## A table of maximum atomic spin moment and band gap for crystals that contain manganese

For 6 crystals that contain manganese, we calculated the maximum atomic spin moment and band gap using rSCAN as implemented in Quantum ESPRESSO, and the results are collected here. The geometries used here come from earlier relaxations with rev-vdW-DF2. Unlike the other columns, the mean atomic mass follows from the composition.

| crystal | mean atomic mass (u) | max. spin moment of an atom (μB) | band gap (eV) |
|---|---|---|---|
| MnNiP2S6 (C2) | 36.79 | 4.30 | 0.95 |
| MnPS3 (C2/m) | 36.42 | 4.35 | 1.91 |
| MnCl2 (fluorite) | 41.95 | 4.62 | 3.07 |
| MnCl2 (R-3m) | 41.95 | 4.48 | 3.19 |
| MnCl2 (CdI2 type) | 41.95 | 4.48 | 3.24 |
| MnPO3 (C2/m) | 26.78 | 4.25 | 3.36 |

We find no clear connection between the maximum atomic spin moment and the band gap in this set. On average, the band gap is 3.17 eV for the 3 crystals that contain chlorine and 2.07 eV for the others.